For 12 crystals that contain cobalt, the Debye temperature and elastic constant C11 were calculated with PET-OMat-S in UPET 0.3.1 and are given below.

| crystal | structure | elastic Debye temperature (K) | C11 (GPa) |
|---|---|---|---|
| Co3PtSi4 | R3 | 435.89 | 307 |
| MnFe2Co | P4mm | 485.22 | 215 |
| Co2W | cubic Laves | 424.98 | 380 |
| Al3Co2Ag | P4/mmm | 443.70 | 225 |
| CoRh | P-3m1 | 469.58 | 405 |
| TiNbCoRu | P4mm | 398.54 | 280 |
| CoCu | P-3m1 | 405.06 | 274 |
| CoCu2Ru | P3m1 | 403.17 | 296 |
| Co2PCl | P-4m2 | 319.88 | 98 |
| Fe2Co3Pt | P-3m1 | 361.13 | 320 |
| CoRh | NiAs type | 437.05 | 286 |
| FeCo2Ni | P3m1 | 423.02 | 272 |

Of all entries, the elastic constant C11 is highest for CoRh (P-3m1), at 405 GPa, and lowest for Co2PCl, at 98 GPa. Debye temperature and elastic constant C11 show no consistent trend with respect to each other here.